We calculate the distance to the site's neighbours and change in volume per atom of 11 selenium-doped crystals with r2SCAN in the unnamed plane-wave code, and the following table reports the results.

| crystal | crystal structure | defect | mean distance to neighbours (Å) | change in volume (%) |
|---|---|---|---|---|
| Bi2SiO5 | Cmc2_1 | Se-doped, cell of 32 atoms | 2.192 | 6.80 |
| Ba2SnO4 | I4/mmm | Se-doped, cell of 35 atoms | 2.492 | 5.72 |
| Ba3SiO5 | I4/mcm | Se-doped, cell of 36 atoms | 2.227 | 5.68 |
| ZnO | wurtzite | Se-doped, cell of 36 atoms | 2.253 | 2.52 |
| LiH3C3N3ClO3 | R3m | Se-doped, cell of 56 atoms | 2.155 | 2.22 |
| Na4Li2MnCl8 | I4/mmm | Se-doped, cell of 30 atoms | 2.793 | 1.97 |
| Ga5As4P | Imm2 | Se-doped, cell of 30 atoms | 2.563 | 1.61 |
| TiS | NiAs type | Se-doped, cell of 36 atoms | 2.565 | 0.94 |
| Nb4As3P | Cm | Se-doped, cell of 48 atoms | 2.617 | 0.44 |
| Zn2Sn2Sb3As | C2 | Se-doped, cell of 32 atoms | 2.697 | -0.27 |
| Ba2YInTe5 | Cmc2_1 | Se-doped, cell of 36 atoms | 2.862 | -0.98 |

The distance to the site's neighbours spans a range from 2.155 Å for Se-doped LiH3C3N3ClO3 to 2.862 Å for Se-doped Ba2YInTe5. Crystals with a larger change in volume per atom mostly have a smaller distance to the site's neighbours. Compare Se-doped Ba2SnO4 with Se-doped LiH3C3N3ClO3. The change in volume per atom of Se-doped Ba2SnO4 is larger (5.72 % against 2.22 %), while its distance to the site's neighbours is larger (2.492 Å against 2.155 Å). A mean distance to the site's neighbours of 2.264 Å characterizes the 5 crystals that contain oxygen, compared with 2.683 Å for the others.